Listed here are 10 films that contain nitrogen with their work function and mean nearest-neighbour distance. All values were calculated with r2SCAN in VASP 6.6.1.

| crystal | crystal structure | film | work function (eV) | mean nearest-neighbour distance (Å) |
|---|---|---|---|---|
| ZrTi2N3(10-10) | P-3m1 | 5.3 Å | 4.1 | 1.953 |
| Al2GaN3(11-20) | P-3m1 | 4.4 Å | 4.5 | 1.987 |
| Ti2Mo2CN(010) | Imm2 | 8.4 Å | 3.8 | 2.035 |
| Ti2NbCN2(010) | Imm2 | 8.6 Å | 3.0 | 2.056 |
| Hf2TiCN2(11-20) | P3m1 | 6.3 Å | 3.4 | 2.074 |
| HfTiN(010) | Cmmm | 3.7 Å | 3.8 | 2.095 |
| Ti2CN(010) | Cmmm | 17.0 Å | 3.5 | 2.096 |
| ZrTiN2(11-20) | R-3m | 4.7 Å | 2.9 | 2.116 |
| ZrN(001) | rock salt | 6.8 Å | 2.0 | 2.230 |
| Ca2N(11-20) | R-3m | 5.3 Å | 2.4 | 2.247 |

- For mean nearest-neighbour distance, the extremes are Ca2N(11-20) with 2.247 Å and ZrTi2N3(10-10) with 1.953 Å.
- Crystals with a larger mean nearest-neighbour distance mostly have a smaller work function.
- For HfTiN(010) and Ti2NbCN2(010), the tendency is reversed. Although HfTiN(010) has the larger mean nearest-neighbour distance (2.095 Å against 2.056 Å), its work function of 3.8 eV is larger than that of Ti2NbCN2(010), 3.0 eV.